**Table of minimum direct gap, electron affinity and ionisation energy for films that contain barium**

For 8 films that contain barium, the minimum direct gap, electron affinity and ionisation energy listed here were obtained from calculations with PBE+D3(BJ), carried out in VASP 6.6.1. The crystal structures had previously been relaxed with PBEsol, and these calculations were made on the relaxed structures.

| crystal | crystal structure | film | minimum direct gap (eV) | electron affinity (eV) | ionisation energy (eV) |
|---|---|---|---|---|---|
| BaZnAsF(100) | P4/nmm | 6.3 Å | 0.9 | 2.805 | 3.45 |
| BaGa2As2(010) | P2_1/c | 19.7 Å | 0.9 | 2.606 | 3.51 |
| Ba2PbO4(001) | I4/mmm | 13.3 Å | 1.7 | 2.417 | 3.99 |
| Ba2CuO3(010) | Immm | 8.2 Å | 0.7 | 2.404 | 3.05 |
| Ba2Sn(010) | Pnma | 11.1 Å | 0.2 | 2.232 | 2.44 |
| BaSrPI(11-20) | R3m | 9.2 Å | 1.3 | 1.960 | 3.24 |
| BaCl2(010) | Pnma | 9.3 Å | 5.1 | 1.600 | 6.68 |
| BaIF(100) | P4/nmm | 11.5 Å | 3.6 | 1.486 | 5.12 |

A tendency is apparent: the minimum direct gap is mostly larger in those crystals where the ionisation energy is higher. Compare BaGa2As2(010) and BaSrPI(11-20): the ionisation energy is higher for BaGa2As2(010) (3.51 eV against 3.24 eV), whereas the minimum direct gap of BaGa2As2(010) is smaller (0.9 eV against 1.3 eV). This does not follow the tendency. The values of minimum direct gap lie between 0.2 eV, found for Ba2Sn(010), and 5.1 eV, found for BaCl2(010).